Values of extinction coefficient at 193 nm, refractive index at 193 nm and median optical transition energy for crystals that contain fluorine

The extinction coefficient at 193 nm, refractive index at 193 nm and median optical transition energy shown here for 6 crystals that contain fluorine come from LDA calculations run in Elk. Before these calculations, all structures had been relaxed with HSE06.

| crystal | structure | extinction coefficient at 193 nm | refractive index at 193 nm | median optical transition energy (eV) |
|---|---|---|---|---|
| Ca4H7F | P-43m | 1.018 | 1.683 | 5.617 |
| CaHF | half-Heusler | 0.643 | 2.072 | 8.173 |
| RbCdF3 | cubic perovskite | 0.623 | 1.665 | 12.743 |
| Ca4H3F5 | P-43m | 0.535 | 1.883 | 9.105 |
| NaCdF3 | cubic perovskite | 0.500 | 1.372 | 10.288 |
| CaF2 | fluorite | 0.000 | 1.721 | 11.787 |

There is a general tendency here: the median optical transition energy is mostly lower where the extinction coefficient at 193 nm is higher. Compare RbCdF3 with NaCdF3. Although the extinction coefficient at 193 nm of RbCdF3 is higher (0.623 against 0.500), its median optical transition energy is higher, at 12.743 eV against 10.288 eV. At 12.743 eV, the median optical transition energy of RbCdF3 is the highest median optical transition energy here. The lowest median optical transition energy is that of Ca4H7F, at 5.617 eV.